The table below lists the mean nearest-neighbour distance and density of states near the Fermi level of 15 crystals that contain nitrogen, all calculated with r2SCAN+rVV10 in VASP.

| crystal | mean nearest-neighbour distance (Å) | DOS within 0.2 eV of the Fermi level (states/eV per atom) |
|---|---|---|
| MoN (rock salt) | 2.16 | 0.824 |
| TaNbN2 (Pmmn) | 2.19 | 0.400 |
| Zr3TaN4 (R-3m) | 2.25 | 0.339 |
| CuN2 (fluorite) | 2.05 | 0.308 |
| AlBAsN (R3m) | 1.88 | 0.141 |
| GaBPN (P3m1) | 2.03 | 0.143 |
| Ca3GeN (Pm-3m) | 2.59 | 0.714 |
| NbMoN2 (Pmm2) | 2.20 | 0.394 |
| InFeAsN (P3m1) | 2.08 | 0.478 |
| WMoN2 (Pmm2) | 2.17 | 0.507 |
| ZrMoN2 (P-3m1) | 2.22 | 0.343 |
| TaN (wurtzite) | 1.96 | 0.182 |
| TcN (NiAs type) | 2.15 | 0.592 |
| AlP2N3 (Fmm2) | 1.71 | 0.143 |
| ScBN2 (Cmm2) | 1.60 | 0.187 |

If the crystals are compared in pairs, the one with the higher density of states near the Fermi level mostly has the larger mean nearest-neighbour distance too. The trend does not hold for TcN and Zr3TaN4. With 0.592 states/eV per atom, TcN has the higher density of states near the Fermi level (against 0.339 states/eV per atom for Zr3TaN4), but its mean nearest-neighbour distance is smaller: 2.15 Å against 2.25 Å. The 3 crystals that contain boron have a mean density of states near the Fermi level of 0.157 states/eV per atom, compared with 0.435 states/eV per atom for the rest.